# A table of mean nearest-neighbour distance, minimum optical phonon frequency and maximum zone-centre phonon frequency without LO shift for crystals that contain nickel

UPET calculations at the PET-OMat-S level supplied the mean nearest-neighbour distance, minimum optical phonon frequency and maximum zone-centre phonon frequency without LO shift of the 10 crystals that contain nickel collected here.

```
crystal      structure  mean nearest-neighbour distance (Å)  min. optical phonon at Γ (cm⁻¹)  max. phonon at Γ, no LO shift (cm⁻¹)
VNiSi4            R-3m                               2.3624                           159.82                                 384.1
AlNiCu            Pmmm                               2.4059                            88.08                                 391.8
Al2GaInNi4        Pmmm                               2.5096                            87.06                                 339.4
GaNiSn            I4mm                               2.6168                            30.89                                 158.2
NiAs2             Pnnm                               2.3649                           123.09                                 285.8
NiRuGe2        Heusler                               2.6142                           106.66                                 174.7
NiCu2Pt           C2/m                               2.5541                           105.63                                 251.8
Ti3NiRh2         P-3m1                               2.6372                          −122.76                                 226.1
Ti3NiPd4Si8         Pm                               2.4329                            56.99                                 455.3
Al4Ni2AgRu        R-3m                               2.5290                            82.05                                 317.1
```

As a rule, though not without exceptions, the mean nearest-neighbour distance is smaller where the minimum optical phonon frequency is higher. NiRuGe2 and Ti3NiPd4Si8 do not fit the pattern. The minimum optical phonon frequency of NiRuGe2, 106.66 cm⁻¹, is higher than that of Ti3NiPd4Si8, 56.99 cm⁻¹, but its mean nearest-neighbour distance is larger: 2.6142 Å versus 2.4329 Å. Ti3NiRh2 has the lowest minimum optical phonon frequency in the set, −122.76 cm⁻¹, while that of VNiSi4 is the highest, at 159.82 cm⁻¹. In the table, negative phonon frequencies stand for imaginary ones. An imaginary frequency means the structure is not stable in this form.